Results on volume per atom, effective electron mass and minimum direct gap for crystals that contain cadmium

This report covers 18 crystals that contain cadmium. Their volume per atom, effective electron mass and minimum direct gap were obtained from r2SCAN calculations carried out in VASP and are given in the following table.

```
crystal       structure  volume per atom (Å³)  electron mass (mₑ)  minimum direct gap (eV)
CdSiO3             C2/m                  10.7               0.311                     2.34
Mg2In2CdSiO8         Cm                  12.0               0.298                     2.00
Zn3CdO4             R3m                  12.9               0.124                     0.50
Mg2Cd3O5           Imm2                  14.3               0.227                     0.97
CaBe6CdS8         P-42m                  17.6               0.558                     3.41
MgCdPb2O4            Pm                  18.3               0.586                     2.48
CdS           rock salt                  20.4               0.228                     2.31
Zn2CdHgS4            Cm                  22.5               0.146                     1.29
Zn2Cd3Se2S3          Cm                  24.1               0.141                     1.52
Zn2Cd4Se3S3        P3m1                  25.1               0.136                     1.23
Cd5HgS6              Cm                  25.6               0.129                     1.19
Cd5SeS4              Cm                  26.1               0.138                     1.36
Cd5SeS4             R3m                  26.1               0.137                     1.18
Cd5PbSe3S3         P3m1                  28.7               0.248                     1.34
Cd7HgSe8           P3m1                  29.0               0.075                     0.63
MgZnCd2Te4         P3m1                  33.2               0.133                     1.48
MgCd6Te6Se           Cm                  34.1               0.110                     1.26
ZnCd3PbTe4Se       C222                  34.7               0.204                     1.08
```

At the upper end of the range, MgCdPb2O4 reaches an effective electron mass of 0.586 mₑ. At the lower end stands Cd7HgSe8, with 0.075 mₑ. Where the minimum direct gap is larger, the effective electron mass is usually larger too.

This does not hold for MgZnCd2Te4 and Mg2Cd3O5. The minimum direct gap is 1.48 eV for MgZnCd2Te4 and 0.97 eV for Mg2Cd3O5, while the effective electron mass is 0.133 mₑ and 0.227 mₑ, so the effective electron mass of MgZnCd2Te4 is smaller. Averaged over the 3 crystals that contain lead, the effective electron mass is 0.346 mₑ. For the remaining crystals the mean is 0.193 mₑ.